### Calculated band gap and lattice parameter c of crystals of space group P-4m2 that contain tin

The table below lists the band gap and lattice parameter c of 6 crystals of space group P-4m2 that contain tin, all calculated with r2SCAN+rVV10 in VASP 6.6.1.

\begin{tabular}{lrr}
\hline
crystal & band gap (eV) & c (Å) \\
\hline
SiSnC2 & 1.366 & 4.728 \\
Si3Sn & 0.329 & 5.750 \\
Si2GeSn & 0.392 & 5.806 \\
SiGe2Sn & 0.278 & 5.853 \\
SiGeSn2 & 0.288 & 6.050 \\
GeSnPb2 & 0.000 & 6.542 \\
\hline
\end{tabular}

The two ends of the range in band gap are marked by SiSnC2, with 1.366 eV, and by GeSnPb2, with 0.000 eV. Sorting the crystals by lattice parameter c reveals a general tendency for the band gap to be smaller where the lattice parameter c is larger. Comparing Si2GeSn with Si3Sn shows a departure from the tendency: Si2GeSn has the larger lattice parameter c (5.806 Å versus 5.750 Å) but the larger band gap (0.392 eV versus 0.329 eV).